This entry collects static permittivity and effective electron mass for 10 crystals that contain calcium. The values come from r2SCAN calculations carried out in the unnamed plane-wave code.

```
crystal       structure  static relative permittivity  electron mass (mₑ)
CaMgSn2O6            R3                          10.3                 0.3
CaLa2SiO6           R-3                          23.9                 3.1
BaCa3Cl4F4         I4mm                          13.0                 0.6
Ca5MgSe6             Cm                           6.2                 0.3
Cs4Ca4SbAs2P       I4mm                          11.9                 0.5
Ca2MgHg3O6         C2/m                           7.7                 0.6
CaMg2ZnCd2S6         Cm                           7.7                 0.2
Ca2LiMg2B3N6       Fmmm                          16.6                 0.4
Ca2ScBiO6           R-3                          37.1                 0.8
CaMg5Se6             Cm                           6.7                 0.2
```

Where the static permittivity is higher, the effective electron mass is usually larger too, although the relation is not strict. Compare Ca2LiMg2B3N6 and Ca2MgHg3O6: the static permittivity is higher for Ca2LiMg2B3N6 (16.6 as opposed to 7.7), yet the effective electron mass of Ca2LiMg2B3N6 is smaller, at 0.4 mₑ against 0.6 mₑ. Among the 6 crystals that contain magnesium, the static permittivity averages 9.2. Among the remaining crystals it averages 21.5.

These calculations say nothing about whether every crystal listed can be made, and some of them exist only on paper.